## Crystals of space group C2/m and their calculated mean nearest-neighbour distance and maximum zone-centre phonon frequency without LO shift

We calculated the mean nearest-neighbour distance and maximum zone-centre phonon frequency without LO shift of 8 crystals of space group C2/m with PET-MAD-S 1.6, using UPET 0.3.1, and the results are collected in the following table.

\begin{tabular}{lrr}
\hline
crystal & mean nearest-neighbour distance (Å) & max. phonon at Γ, no LO shift (cm⁻¹) \\
\hline
Mg3Te2Se & 2.85 & 300.57 \\
BaZrSb6 & 2.95 & 185.15 \\
Hf3Ta2NbC6 & 2.25 & 668.35 \\
WGe2O5 & 1.86 & 957.02 \\
Hf3CN2 & 2.26 & 611.73 \\
Zr4W3N7 & 2.16 & 619.83 \\
Si & 2.34 & 534.38 \\
Ca4NbBiS8 & 2.57 & 381.58 \\
\hline
\end{tabular}

As a rule, though not without exceptions, crystals whose mean nearest-neighbour distance is larger have a lower maximum zone-centre phonon frequency without LO shift. One departure from the trend involves Hf3Ta2NbC6 and Zr4W3N7: Hf3Ta2NbC6 has the larger mean nearest-neighbour distance of the two (2.25 Å versus 2.16 Å) but the higher maximum zone-centre phonon frequency without LO shift (668.35 cm⁻¹ versus 619.83 cm⁻¹). Among the crystals considered, WGe2O5 has the highest maximum zone-centre phonon frequency without LO shift (957.02 cm⁻¹) and BaZrSb6 the lowest (185.15 cm⁻¹).